Below are volume per atom and lattice parameter b of 10 crystals of space group P-1. They come from PBE calculations run in the unnamed plane-wave code.

| crystal | volume per atom (Å³) | b (Å) |
|---|---|---|
| CaGe2O5 | 11.85 | 5.59 |
| NaNbH3O | 11.93 | 5.15 |
| NaVH3O | 11.01 | 5.10 |
| NaTaH3O | 11.78 | 5.12 |
| Li2BiAsCl12 | 26.05 | 6.83 |
| FeCuPt2F12 | 13.81 | 5.53 |
| FeHSe2 | 16.89 | 5.96 |
| NiCuRh2F12 | 12.59 | 5.40 |
| MnCuRh2F12 | 12.58 | 5.38 |
| CaAl2Ga2O7 | 13.39 | 7.95 |

Li2BiAsCl12 has the largest volume per atom in the table, at 26.05 Å³. NaVH3O has the smallest, at 11.01 Å³. Sorting by the volume per atom roughly sorts the crystals by the lattice parameter b as well, in the same direction. FeHSe2 and CaAl2Ga2O7 go against the tendency. The volume per atom is larger for FeHSe2, at 16.89 Å³ against 13.39 Å³. Its lattice parameter b is still smaller, at 5.96 Å against 7.95 Å. NiCuRh2F12 and CaGe2O5 form one more exception. NiCuRh2F12 has the larger volume per atom of the two, 12.59 Å³ against 11.85 Å³. Its lattice parameter b is smaller all the same, 5.40 Å against 5.59 Å. The mean volume per atom is 11.99 Å³ among the 5 crystals that contain oxygen. It is 16.38 Å³ among the others. The volume per atom in NaVH3O 11.01 Å³, NaNbH3O 11.93 Å³, NaTaH3O 11.78 Å³ is not monotonic. Yet only one element changes, down its group.